Calculated surface energy and mean nearest-neighbour distance for films with (0001) faces

This table holds the surface energy and mean nearest-neighbour distance of 10 films with (0001) faces. The numbers come from MEAM calculations run in LAMMPS.

| crystal | crystal structure | film | surface energy (J/m²) | mean nearest-neighbour distance (Å) |
|---|---|---|---|---|
| Ir(0001) | hcp | 15.6 Å | 2.751 | 2.71 |
| Fe4CoNi2(0001) | R-3m | 11.5 Å | 2.377 | 2.41 |
| Ti(0001) | P6/mmm | 4.7 Å | 2.171 | 2.76 |
| Co(0001) | hcp | 10.1 Å | 2.099 | 2.46 |
| MnFe2(0001) | CdI2 type | 7.3 Å | 2.076 | 2.41 |
| TiPd3(0001) | P6_3/mmc | 11.3 Å | 2.020 | 2.74 |
| Pd(0001) | hcp | 13.7 Å | 1.385 | 2.74 |
| Ag(0001) | P6_3/mmc | 16.9 Å | 0.825 | 2.85 |
| Li(0001) | R-3m | 5.0 Å | 0.363 | 2.94 |
| Pb(0001) | hcp | 11.7 Å | 0.353 | 3.41 |

As a rule, a larger mean nearest-neighbour distance comes with a lower surface energy. There may be exceptions. The trend is not strict. For Ir(0001) the mean nearest-neighbour distance is 2.71 Å, for MnFe2(0001) it is 2.41 Å. So Ir(0001) has the larger mean nearest-neighbour distance. But the surface energy of Ir(0001) (2.751 J/m²) is higher than that of MnFe2(0001) (2.076 J/m²). For Ir(0001) and Pd(0001), the mean nearest-neighbour distance is close: 2.71 Å versus 2.74 Å. The surface energy is not close: 2.751 J/m² versus 1.385 J/m².